For 7 crystals of four elements we calculated the formation energy and density of states near the Fermi level with PBEsol in Quantum ESPRESSO, and the results are in the table below. Keep in mind that the mean atomic mass is worked out from the formula alone.

| crystal | formation energy (eV/atom) | DOS within 0.2 eV of the Fermi level (states/eV per atom) | mean atomic mass (u) |
|---|---|---|---|
| Ti4AlSiC2 (P-6m2) | -0.8324 | 0.384 | 33.8 |
| ZrTi2VN4 (P2/m) | -1.7135 | 0.450 | 36.7 |
| ZrTi2Nb2N5 (R3m) | -1.6399 | 0.430 | 44.3 |
| YCuAsP (P4/nmm) | -0.9558 | 0.173 | 64.6 |
| HfMo2CN2 (P-3m1) | -0.7249 | 0.501 | 68.4 |
| Li3Zr2Ir3B (R3m) | -0.3714 | 0.585 | 87.9 |
| MnFeNi3Pt3 (P-4m2) | -0.1937 | 0.740 | 109.0 |

There is a rough trend that the density of states near the Fermi level is higher where the mean atomic mass is higher. YCuAsP and ZrTi2VN4 do not follow this. The mean atomic mass of YCuAsP is higher (64.6 u versus 36.7 u), but its density of states near the Fermi level of 0.173 states/eV per atom is lower than the 0.450 states/eV per atom of ZrTi2VN4. Of all crystals in the table, MnFeNi3Pt3 has the highest density of states near the Fermi level (0.740 states/eV per atom) and YCuAsP the lowest density of states near the Fermi level (0.173 states/eV per atom).